The following table summarizes the lattice parameter c and mean nearest-neighbour distance calculated for 7 crystals of space group P4/m, where every calculation used r2SCAN+rVV10 in the unnamed plane-wave code.

| crystal | c (Å) | mean nearest-neighbour distance (Å) |
|---|---|---|
| ReWS6 | 4.583 | 2.21 |
| ReMoS6 | 4.576 | 2.20 |
| CrReS6 | 4.483 | 2.16 |
| Li2WPbO6 | 3.952 | 2.01 |
| Li2ZrWO6 | 3.946 | 2.01 |
| Li2TiWO6 | 3.811 | 1.98 |
| Li2WGeO6 | 3.778 | 1.97 |

Among the crystals in the table, ReWS6 has the largest lattice parameter c (4.583 Å), whereas Li2WGeO6 has the smallest (3.778 Å). A larger lattice parameter c is mostly found in crystals whose mean nearest-neighbour distance is also larger. Averaged over the 3 crystals that contain rhenium, the lattice parameter c is 4.547 Å, compared with 3.872 Å for the others. These calculations do not establish that all of the crystals can be made. Some of them exist only on paper.